### Calculated densities of states near the Fermi level of crystals of space group Pmn2_1

The table below lists the densities of states near the Fermi level of 12 crystals of space group Pmn2_1, calculated with LDA in Quantum ESPRESSO. Prior to these calculations, all structures were relaxed with PBEsol. The mean atomic mass is determined by the formula of each crystal and is therefore independent of the calculations.

\begin{tabular}{lrr}
\hline
crystal & DOS within 0.2 eV of the Fermi level (states/eV per atom) & mean atomic mass (u) \\
\hline
CoPdB2 & 0.46 & 46.74 \\
PtIrSi2 & 0.13 & 110.87 \\
NiIrSiGe & 0.19 & 87.91 \\
LaTiSi2 & 0.68 & 60.74 \\
PtIrSiGe & 0.14 & 122.00 \\
MgCuO2 & 0.70 & 29.96 \\
MnCoB2 & 0.57 & 33.87 \\
TiNiSi2 & 0.37 & 40.68 \\
IrRuSiGe & 0.32 & 98.50 \\
CrCS & 0.64 & 32.02 \\
PdIrSiGe & 0.19 & 99.84 \\
Pt2SiSn & 0.28 & 134.24 \\
\hline
\end{tabular}

With a density of states near the Fermi level of 0.70 states/eV per atom, MgCuO2 stands at the top of the set. PtIrSi2 stands at the bottom, with 0.13 states/eV per atom. Crystals with a higher mean atomic mass tend to have a lower density of states near the Fermi level, although the trend is not without exceptions.

LaTiSi2 and MnCoB2 go against this tendency. LaTiSi2 has the higher mean atomic mass of the two (60.74 u against 33.87 u). Yet its density of states near the Fermi level is higher: 0.68 states/eV per atom against 0.57 states/eV per atom. The 5 crystals that contain iridium have a mean density of states near the Fermi level of 0.19 states/eV per atom, compared with 0.53 states/eV per atom for the remaining ones.